Listed below are 10 crystals that contain mercury together with their elastic constant C33 and mean nearest-neighbour distance. All values were calculated with PBE using VASP.

\begin{tabular}{lrrr}
\hline
crystal & structure & C33 (GPa) & mean nearest-neighbour distance (Å) \\
\hline
MgHg4S5 & R3m & 83.23 & 2.557 \\
Zn2CdHgS4 & P3m1 & 113.14 & 2.433 \\
Zn2HgTe2Se & I-4m2 & 58.91 & 2.640 \\
AlInHgO4 & R3m & 275.78 & 2.022 \\
Ga2HgTe4 & I-4 & 39.91 & 2.704 \\
Be2HgS3 & P6\_3mc & 186.08 & 2.164 \\
Zn2BeHg2Te5 & R3m & 81.70 & 2.669 \\
Mg3HgSeS3 & P3m1 & 83.17 & 2.507 \\
Cd2HgTe3 & I-4m2 & 44.44 & 2.869 \\
MgZn2HgS4 & P3m1 & 113.95 & 2.411 \\
\hline
\end{tabular}

The elastic constant C33 of AlInHgO4, 275.78 GPa, is the highest value in the table. At the other end, 39.91 GPa is obtained for Ga2HgTe4. A tendency can be seen for the mean nearest-neighbour distance to be smaller in crystals whose elastic constant C33 is higher. This does not hold for every pair. MgHg4S5 has a higher elastic constant C33 than Mg3HgSeS3 (83.23 GPa against 83.17 GPa), but a larger mean nearest-neighbour distance (2.557 Å against 2.507 Å). The mean elastic constant C33 is 56.24 GPa for the 4 crystals that contain tellurium and 142.56 GPa for all others.